Mean nearest-neighbour distance and formation energy of crystals that contain titanium

For 7 crystals that contain titanium, the table gives mean nearest-neighbour distance and formation energy as calculated with PW91 in Quantum ESPRESSO. The mean atomic mass needs no calculation of the crystal, since the formula fixes it.

| crystal | mean nearest-neighbour distance (Å) | formation energy (eV/atom) | mean atomic mass (u) |
|---|---|---|---|
| TiAl (P4/mmm) | 2.824 | -0.4154 | 37.42 |
| ZrTiC2 (P4/mmm) | 2.265 | -0.8423 | 40.78 |
| TiNb2MoN4 (P-3m1) | 2.183 | -1.0114 | 48.21 |
| Ti4C3N (Pm-3m) | 2.154 | -1.1717 | 30.19 |
| TiNbN2 (P-3m1) | 2.173 | -1.2663 | 42.20 |
| HfTi2CN2 (P-3m1) | 2.178 | -1.5175 | 52.37 |
| TiN (rock salt) | 2.123 | -1.8036 | 30.94 |

With -0.4154 eV/atom, TiAl has the highest formation energy in the table, while TiN has the lowest, -1.8036 eV/atom. On the whole, the crystals with a higher formation energy are also those with a larger mean nearest-neighbour distance, with some exceptions. Against the trend, the mean nearest-neighbour distance of Ti4C3N (2.154 Å) is smaller than that of HfTi2CN2 (2.178 Å), even though the formation energy of Ti4C3N is higher, -1.1717 eV/atom against -1.5175 eV/atom.